The table below lists 11 films that contain germanium with their work function and density of states near the Fermi level. All of these values come from PBEsol calculations run in SIESTA 5.4.2.

| crystal | crystal structure | film | work function (eV) | DOS within 0.2 eV of the Fermi level (states/eV per atom) |
|---|---|---|---|---|
| NiPtGe2(010) | Pmc2_1 | 6.1 Å | 4.6 | 0.6 |
| AlW2Ge3(101) | – | 12 Å, Al at the surface | 4.3 | 0.6 |
| Ni3Ge2(11-20) | P-6m2 | 7.7 Å | 4.7 | 0.6 |
| CaGe2(10-10) | P6_3mc | 6.9 Å | 4.3 | 0.4 |
| Ge3C(100) | P-4m2 | 5.4 Å | 4.8 | 0.3 |
| W5Si5Ge3Sn2(100) | – | 8 Å, Sn at the surface | 4.5 | 0.5 |
| NiGe(110) | Pnma | 7.2 Å | 4.4 | 0.5 |
| BaMg2Ge2(100) | – | 9 Å, Mg at the surface | 2.7 | 0.2 |
| Ti3AlGaGe(100) | – | 8 Å, Ge at the surface | 3.7 | 1.0 |
| W3Si5Ge(010) | Fmm2 | 6.8 Å | 4.3 | 0.7 |
| WSiGe(110) | I4mm | 6.9 Å | 4.3 | 0.6 |

The density of states near the Fermi level is highest for Ti3AlGaGe(100) (1.0 states/eV per atom) and lowest for BaMg2Ge2(100) (0.2 states/eV per atom). The density of states near the Fermi level and the work function seem unrelated for these crystals, at least in any way the table makes clear.